For 14 crystals with the rock-salt structure, the density and lattice parameter a were calculated with CHGNet 0.3.0, using the chgnet package, and are collected in the table. Values of mean atomic mass are taken from the formula and were not calculated.

| crystal | density (g/cm³) | mean atomic mass (u) | a (Å) |
|---|---|---|---|
| BN | 3.69 | 12 | 3.5467 |
| AlN | 4.05 | 20 | 4.0650 |
| GaN | 7.11 | 42 | 4.2770 |
| GaP | 4.88 | 50 | 5.1575 |
| NaBr | 3.08 | 51 | 6.0549 |
| NbC | 7.62 | 52 | 4.5060 |
| PdC | 8.99 | 59 | 4.4393 |
| YP | 4.35 | 60 | 5.6770 |
| InN | 8.10 | 64 | 4.7263 |
| SnS | 5.00 | 75 | 5.8522 |
| CsCl | 3.10 | 84 | 7.1194 |
| SiPb | 7.35 | 118 | 5.9694 |
| CeTe | 6.91 | 134 | 6.3594 |
| LaBi | 7.94 | 174 | 6.6274 |

Crystals with a higher mean atomic mass mostly have a larger lattice parameter a as well. Not all crystals follow this pattern. For InN, the mean atomic mass is 64 u and thus higher than the 51 u of NaBr, while the lattice parameter a of InN (4.7263 Å) is smaller than that of NaBr (6.0549 Å). Against the tendency as well, a lattice parameter a of 4.4393 Å is computed for PdC, which is smaller than the 5.1575 Å of GaP, although the mean atomic mass of PdC (59 u) is higher than that of GaP (50 u). At the top of the range in lattice parameter a stands CsCl with 7.1194 Å. At the bottom stands BN with 3.5467 Å. The lattice parameter a increases steadily down the group in the series BN 3.5467 Å, AlN 4.0650 Å, GaN 4.2770 Å, InN 4.7263 Å, in which only one element is varied. Among the listed crystals, 4 contain nitrogen. Their mean lattice parameter a is 4.1538 Å, compared with 5.7763 Å for the rest.